**Crystals of space group Immm that contain selenium compared by lattice parameter b, density and lattice parameter a**

For 6 crystals of space group Immm that contain selenium, lattice parameter b, density and lattice parameter a were calculated with LDA in CP2K and are tabulated below. The column of mean atomic mass follows directly from each formula.

| crystal | b (Å) | mean atomic mass (u) | density (g/cm³) | a (Å) |
|---|---|---|---|---|
| GaIn2Te2Se | 5.99 | 105.59 | 6.8 | 4.14 |
| Pb3Se2S | 5.94 | 135.27 | 8.6 | 4.20 |
| Sn3Se2S | 5.84 | 91.02 | 6.1 | 4.13 |
| Mg5Cd2Se7 | 5.49 | 64.22 | 5.1 | 3.89 |
| Ge3Se2S | 5.45 | 67.98 | 5.6 | 3.85 |
| Mg5Zn2Se7 | 5.39 | 57.51 | 4.9 | 3.81 |

Where the lattice parameter a is larger, the lattice parameter b is usually larger too. One departure: Pb3Se2S exceeds GaIn2Te2Se in lattice parameter a (4.20 Å against 4.14 Å), while its lattice parameter b of 5.94 Å is smaller than the 5.99 Å of GaIn2Te2Se.

Down the group, the lattice parameter a rises at each step: Ge3Se2S 3.85 Å, Sn3Se2S 4.13 Å, Pb3Se2S 4.20 Å. Among these crystals, Pb3Se2S shows the largest lattice parameter a and Mg5Zn2Se7 the smallest, with 4.20 Å and 3.81 Å.